Here we look at 11 crystals of space group C2/m. Their volume per atom and density were calculated with MACE-MPA-0+D3(BJ) in MACE 0.3.16 and are given in the table. We list the mean atomic mass for reference. It is worked out from the formula, not from the calculations.

| crystal | mean atomic mass (u) | volume per atom (Å³) | density (g/cm³) |
|---|---|---|---|
| Sb2S3 | 67.9 | 24.38 | 4.63 |
| Sr2ZnB2O6 | 32.6 | 11.69 | 4.63 |
| InSbSe3 | 94.7 | 25.55 | 6.16 |
| TiZnO3 | 32.2 | 11.48 | 4.66 |
| Sc2InCu3O6 | 40.9 | 13.26 | 5.13 |
| TiSn2S6 | 53.1 | 20.80 | 4.24 |
| Na2ZnSnO4 | 36.8 | 11.57 | 5.28 |
| TaAlO4 | 45.3 | 12.01 | 6.27 |
| AlIn2Cu3O6 | 45.3 | 12.65 | 5.94 |
| AgAsBr4 | 83.7 | 28.12 | 4.94 |
| NbVO5 | 32.0 | 13.53 | 3.93 |

Of the crystals in the table, AgAsBr4 has the largest volume per atom, at 28.12 Å³, and TiZnO3 has the smallest volume per atom, at 11.48 Å³. As a rule of thumb for this table, the volume per atom is larger in crystals whose mean atomic mass is higher. The tendency does not hold everywhere. Compare Na2ZnSnO4 and NbVO5: the mean atomic mass is 36.8 u for Na2ZnSnO4 and 32.0 u for NbVO5, while the volume per atom is 11.57 Å³ for Na2ZnSnO4 and 13.53 Å³ for NbVO5, so the volume per atom of Na2ZnSnO4 is smaller. Taking only the 7 crystals that contain oxygen, we get a mean volume per atom of 12.31 Å³. The other crystals give 24.71 Å³.